A table of density of states near the Fermi level, formation energy, density and mean nearest-neighbour distance for crystals that contain tantalum

All values in the table are calculated results: the density of states near the Fermi level, formation energy, density and mean nearest-neighbour distance of 11 crystals that contain tantalum, obtained with PBEsol in VASP.

| crystal | structure | DOS within 0.2 eV of the Fermi level (states/eV per atom) | formation energy (eV/atom) | density (g/cm³) | mean nearest-neighbour distance (Å) |
|---|---|---|---|---|---|
| TaW2MoN4 | P-3m1 | 0.4 | -0.65 | 14.4 | 2.18 |
| TaCoIrSi2 | Cmme | 0.5 | -0.51 | 11.9 | 2.36 |
| TiTa2 | P-3m1 | 1.6 | 0.04 | 13.1 | 2.79 |
| TaMo5 | P4/mmm | 0.5 | -0.09 | 11.7 | 2.72 |
| TaC | NiAs type | 0.4 | -0.30 | 13.9 | 2.26 |
| Ta6AlGa | Pm-3 | 1.3 | -0.11 | 14.5 | 2.64 |
| Ta2WCN2 | P-6m2 | 0.3 | -0.77 | 15.2 | 2.19 |
| TiTaMo2 | Cmm2 | 1.1 | -0.04 | 10.9 | 2.68 |
| TaNbMoP3 | R3 | 0.4 | -0.95 | 8.5 | 2.49 |
| TiTa2N3 | P-6 | 0.2 | -1.48 | 11.5 | 2.06 |
| TaRu2 | cubic Laves | 1.2 | -0.04 | 14.0 | 2.67 |

Of all the crystals in the table, TiTa2 has the highest formation energy (0.04 eV/atom) and TiTa2N3 the lowest (-1.48 eV/atom). In general, the formation energy and the density of states near the Fermi level go up together, although not in every case. One case that goes against this is TiTaMo2 compared with Ta6AlGa. With a formation energy of -0.04 eV/atom against -0.11 eV/atom, TiTaMo2 has the higher formation energy, but its density of states near the Fermi level of 1.1 states/eV per atom is lower than the 1.3 states/eV per atom of Ta6AlGa. On average, the formation energy is -0.97 eV/atom for the 3 crystals that contain nitrogen and -0.25 eV/atom for the rest. One limitation is that calculations like this say nothing about whether each crystal can be made. Some are so far only on paper.